### Table of formation energy and Debye temperature for crystals of space group R-3m that contain nitrogen

The table lists the formation energy and Debye temperature of 15 crystals of space group R-3m that contain nitrogen, as calculated with PET-MAD-S 1.6 in UPET 0.3.1.

| crystal | formation energy (eV/atom) | elastic Debye temperature (K) |
|---|---|---|
| Y3Sc4N7 | −2.072 | 731.47 |
| ScZrN2 | −2.136 | 752.80 |
| TiSiN2 | −1.115 | 1044.16 |
| Ti5SiN8 | −1.467 | 752.50 |
| YScAl2N4 | −1.609 | 795.84 |
| Hf5CN4 | −1.783 | 470.92 |
| Pb2BrN | −0.135 | 178.23 |
| Ti2N | −1.432 | 531.33 |
| ZrAlN2 | −1.498 | 755.98 |
| Y4AlN5 | −1.763 | 560.10 |
| Y2In5N7 | −0.547 | 497.72 |
| Zr7C3N4 | −1.626 | 657.64 |
| Zr2HfAl2N5 | −1.614 | 636.47 |
| Al4GaN5 | −1.225 | 1005.19 |
| YIn4N5 | −0.370 | 499.23 |

The Debye temperature and the formation energy vary largely independently of each other in the table. Among the crystals listed, Pb2BrN has the highest formation energy, at −0.135 eV/atom, and ScZrN2 the lowest, at −2.136 eV/atom. Crystals that contain scandium, 3 in number, average −1.939 eV/atom in formation energy, while the remaining crystals average −1.215 eV/atom.